## Calculated minimum optical phonon frequency and Fermi velocity for crystals of space group F-43m

Here we list minimum optical phonon frequency and Fermi velocity for 11 crystals of space group F-43m. The calculations used PBEsol and were run in the unnamed code.

| crystal | min. optical phonon at Γ (cm⁻¹) | mean Fermi velocity (×10⁵ m/s) |
|---|---|---|
| InAgPdRe | 104.29 | 4.04 |
| TaAgPtRu | 131.79 | 4.72 |
| TiAgRhRu | 136.67 | 2.26 |
| TiVIrMo | 195.01 | 3.21 |
| Fe2CoSi | 268.01 | 4.07 |
| TiAlNiCu | 132.43 | 3.14 |
| TiAgPtRu | 131.86 | 2.37 |
| Fe2CoGe | 217.80 | 3.83 |
| Fe2CoSn | 179.55 | 3.39 |
| InCu2Ag | 115.59 | 12.81 |
| Fe2CoPb | 152.23 | 3.12 |

The Fermi velocity is highest for InCu2Ag and lowest for TiAgRhRu. The values are 12.81 ×10⁵ m/s and 2.26 ×10⁵ m/s. In this table, the minimum optical phonon frequency says little about the Fermi velocity. In the series Fe2CoSi 4.07 ×10⁵ m/s, Fe2CoGe 3.83 ×10⁵ m/s, Fe2CoSn 3.39 ×10⁵ m/s, Fe2CoPb 3.12 ×10⁵ m/s, one element moves down its group. The Fermi velocity falls at each step.